The table below lists the elastic constant C11, elastic constant C13 and volume per atom of 7 crystals of space group P3m1, all calculated with PBEsol in VASP.

| crystal | C11 (GPa) | C13 (GPa) | volume per atom (Å³) |
|---|---|---|---|
| Ca2SbCl | 47 | 20.40 | 33.109 |
| Cd5HgTe6 | 61 | 27.67 | 34.306 |
| MgZn2Te3 | 74 | 27.93 | 29.677 |
| ZnHg2Te2S | 74 | 33.17 | 29.136 |
| Ga2BiAs | 85 | 25.27 | 26.992 |
| GaB2Sb3 | 136 | 46.01 | 21.000 |
| Y2AlInN4 | 189 | 105.84 | 15.379 |

Of all the crystals here, Cd5HgTe6 has the largest volume per atom (34.306 Å³), while Y2AlInN4 has the smallest (15.379 Å³). On the whole, the elastic constant C11 falls as the volume per atom rises: where the volume per atom is larger, the elastic constant C11 is usually lower.

Not every pair follows the trend. Compare Cd5HgTe6 and Ca2SbCl: the volume per atom is 34.306 Å³ for Cd5HgTe6 and 33.109 Å³ for Ca2SbCl, while the elastic constant C11 is 61 GPa and 47 GPa, so here the elastic constant C11 is higher for the crystal whose volume per atom is larger. A mean volume per atom of 31.040 Å³ is found for the 3 crystals that contain tellurium, against 24.120 Å³ for all the others.